# Computed lattice parameter a, elastic constant C12 and elastic constant C13 for a set of crystals of space group I-4 that contain nitrogen

Using UPET at the PET-OMat-S+D3(BJ) level, the lattice parameter a, elastic constant C12 and elastic constant C13 were computed for 6 crystals of space group I-4 that contain nitrogen, and the table below reports them.

```
crystal    a (Å)  C12 (GPa)  C13 (GPa)
Mg2SiSnN4  4.700        101     126.36
YScGa2N4   4.841        117     127.60
YGa2InN4   4.883        119     121.16
YAlGa2N4   4.701        127     134.55
TiSi5N8    6.558        222     186.53
Si5CN8     6.376        232     177.69
```

Across the table, crystals with a higher elastic constant C12 mostly have a larger lattice parameter a as well, although the link is not strict. The comparison between YAlGa2N4 and YScGa2N4 departs from this pattern, since YAlGa2N4 has the higher elastic constant C12, 127 GPa against 117 GPa, while its lattice parameter a is smaller, 4.701 Å against 4.841 Å. The largest lattice parameter a in this set belongs to TiSi5N8 (6.558 Å), and the smallest lattice parameter a belongs to Mg2SiSnN4 (4.700 Å). Averaged over the 3 crystals that contain silicon, the lattice parameter a is 5.878 Å. For the rest of the table the mean is 4.808 Å.